Crystals that contain gallium and their calculated estimated Vickers hardness, mean nearest-neighbour distance and bulk modulus

The table lists the estimated Vickers hardness, mean nearest-neighbour distance and bulk modulus of 10 crystals that contain gallium, as calculated with PET-OMat-S+D3(BJ) in UPET 0.3.1.

```
crystal,structure,estimated Vickers hardness (GPa),mean nearest-neighbour distance (Å),bulk modulus (GPa)
AlGa3In2N6,Cm,12.83,1.97,159
Ga2B2Sb2AsP,Pm,6.37,2.22,80
AlGa4In2P7,Imm2,6.37,2.40,77
Al3Ga3As5P,P3m1,6.22,2.43,72
Ga5Sb2AsP2,P1,5.84,2.43,63
Ga4InAs4P,I-4,5.56,2.44,65
GaAs,Pa-3,5.91,2.44,64
Ga4Sb2AsP,P-4m2,5.30,2.50,60
AlGa2In3As6,P1,4.50,2.50,61
AlGa4In2As7,Imm2,5.01,2.50,63
```

As a general tendency, the estimated Vickers hardness is lower where the mean nearest-neighbour distance is larger. An exception is found in GaAs and Ga5Sb2AsP2: although the mean nearest-neighbour distance of GaAs is larger (2.44 Å against 2.43 Å), its estimated Vickers hardness is higher than that of Ga5Sb2AsP2 (5.91 GPa against 5.84 GPa).